We calculate the band gaps of 9 crystals of 5 elements with HSE06, using VASP, and collect the results below. The structures are relaxed with PBEsol first and then used as they are. The mean atomic mass column reflects the formula of each crystal, not a computed value.

| crystal | mean atomic mass (u) | band gap (eV) |
|---|---|---|
| KCaCO3F (P-6m2) | 22.6 | 6.230 |
| Mg2Sc2AlGaO8 (Pm) | 25.9 | 5.450 |
| YScSi3N4O3 (Cmm2) | 26.8 | 3.874 |
| NaLiTaNbO6 (R3) | 40.0 | 4.643 |
| SrTiSnPbO6 (P4mm) | 55.7 | 3.239 |
| MgCdCu4Si2Se8 (Pm) | 67.4 | 1.837 |
| HfSiGeSnSe8 (P2) | 85.8 | 0.000 |
| PdPtTeSeS2 (P1) | 95.4 | 1.624 |
| ZnCdCu4Ge2Te8 (C2) | 99.9 | 0.444 |

Crystals with a higher mean atomic mass mostly have a smaller band gap. Compare NaLiTaNbO6 and YScSi3N4O3. The mean atomic mass of NaLiTaNbO6 is higher, 40.0 u against 26.8 u, yet its band gap of 4.643 eV is larger than the 3.874 eV of YScSi3N4O3.